Germanium-doped crystals: change in volume per atom, distance to the site's neighbours and gap between filled and empty levels

Here are the calculated change in volume per atom, distance to the site's neighbours and gap between filled and empty levels of 19 germanium-doped crystals. Method: HSE06, run in the unnamed plane-wave code.

| crystal | crystal structure | defect | change in volume (%) | mean distance to neighbours (Å) | gap between filled and empty levels (eV) |
|---|---|---|---|---|---|
| La3Au3Bi4 | I-43d | Ge-doped, cell of 40 atoms | −0.773 | 2.68 | 0.0 |
| BeS | zinc blende | Ge-doped, cell of 54 atoms | 0.998 | 2.27 | 0.0 |
| MgB4 | Pnma | Ge-doped, cell of 40 atoms | 4.186 | 2.05 | 0.0 |
| InAs | wurtzite | Ge-doped, cell of 36 atoms | −0.382 | 2.55 | 0.0 |
| In3AgP2Te2 | P-4m2 | Ge-doped, cell of 32 atoms | 0.524 | 2.60 | 0.0 |
| TiFe4Si3 | P4/mmm | Ge-doped, cell of 32 atoms | 0.785 | 2.39 | 1.1 |
| ZnAg2SnS4 | I-42m | Ge-doped, cell of 32 atoms | −1.607 | 2.25 | 1.5 |
| BaTiO3 | R3m | Ge-doped, cell of 35 atoms | 7.197 | 2.45 | 1.7 |
| AuPO4 | C2/c | Ge-doped, cell of 36 atoms | −1.214 | 1.78 | 2.0 |
| ZnS | P6_3mc | Ge-doped, cell of 36 atoms | 1.957 | 2.58 | 2.1 |
| SiO2 | P3_221 | Ge-doped, cell of 27 atoms | 5.327 | 2.39 | 2.1 |
| Na3InP2O8 | C2/m | Ge-doped, cell of 56 atoms | 1.576 | 1.75 | 2.1 |
| KPH2O4 | Fdd2 | Ge-doped, cell of 32 atoms | 4.374 | 1.75 | 2.2 |
| ZnAg2SiS4 | Pc | Ge-doped, cell of 32 atoms | 0.840 | 2.22 | 2.8 |
| SrSnO3 | Imma | Ge-doped, cell of 30 atoms | −2.733 | 1.93 | 3.3 |
| SiC2N4 | Pn-3m | Ge-doped, cell of 56 atoms | −0.052 | 1.62 | 4.1 |
| SiS2 | I-42d | Ge-doped, cell of 48 atoms | 0.568 | 2.23 | 4.1 |
| Sr2SnO4 | Cmce | Ge-doped, cell of 28 atoms | −3.240 | 1.92 | 4.6 |
| ZrSiO4 | I4_1/amd | Ge-doped, cell of 36 atoms | 1.289 | 1.72 | 6.5 |

A larger gap between filled and empty levels tends to go with a smaller distance to the site's neighbours. Compare Ge-doped ZnS and Ge-doped MgB4. Ge-doped ZnS has a larger gap between filled and empty levels (2.1 eV, against 0.0 eV for Ge-doped MgB4), but a larger distance to the site's neighbours (2.58 Å, against 2.05 Å). Ge-doped SiS2 and Ge-doped Na3InP2O8 break the trend too. The gap between filled and empty levels is 4.1 eV for Ge-doped SiS2 and 2.1 eV for Ge-doped Na3InP2O8, so it is larger for Ge-doped SiS2. The distance to the site's neighbours is 2.23 Å for Ge-doped SiS2 and 1.75 Å for Ge-doped Na3InP2O8, so Ge-doped SiS2's distance to the site's neighbours is larger. The 6 crystals that contain silicon have a mean gap between filled and empty levels of 3.4 eV. For the others, the mean is 1.5 eV.